I used VASP with LDA to calculate the elastic constant C12, shear modulus and density of states near the Fermi level of 8 crystals that contain tungsten, and the table lists the results.

```
crystal   structure  C12 (GPa)  shear modulus (GPa)  DOS within 0.2 eV of the Fermi level (states/eV per atom)
WC          WC type      253.3               301.47                                                       0.15
HfCrW2N2       P4mm      291.1               169.13                                                       0.35
WN          WC type      217.2               189.66                                                       0.48
CrWMo2N4      P-3m1      239.5               241.49                                                       0.47
NbNiWMo       F-43m      255.4                43.94                                                       1.22
Ta2WN3          R32      225.4               227.10                                                       0.34
AlNiWMo       F-43m      214.1                66.62                                                       0.83
AlNi2W      Heusler      236.2                55.88                                                       0.63
```

Sorting the crystals by density of states near the Fermi level does not bring their elastic constants C12 into any recognizable pattern. The elastic constant C12 ranges from 214.1 GPa for AlNiWMo to 291.1 GPa for HfCrW2N2.